Calculated work function and density of states near the Fermi level of films with (101) faces

The table lists the calculated work function and density of states near the Fermi level of 7 films with (101) faces. All values were obtained with HSE06 in the unnamed code. The structures used here come from a prior relaxation with r2SCAN.

```
crystal       crystal structure    film  work function (eV)  DOS within 0.2 eV of the Fermi level (states/eV per atom)
V8Au(101)                I4/mmm   5.8 Å                3.79                                                        0.8
Nb8Ru(101)               I4/mmm   6.1 Å                3.62                                                        0.8
Ta5W4Mo(101)             P4/mmm  12.6 Å                4.00                                                        0.6
Ni4Mo(101)                 I4/m   8.9 Å                4.70                                                        0.6
NiPdSn4(101)             P4/mmm  11.0 Å                4.32                                                        0.4
V5S4(101)                  I4/m   8.8 Å                3.71                                                        0.4
CrAl(101)                P4/nmm  10.6 Å                3.69                                                        0.3
```

No consistent trend connects the work function with the density of states near the Fermi level here. The work function ranges from 3.62 eV for Nb8Ru(101) to 4.70 eV for Ni4Mo(101).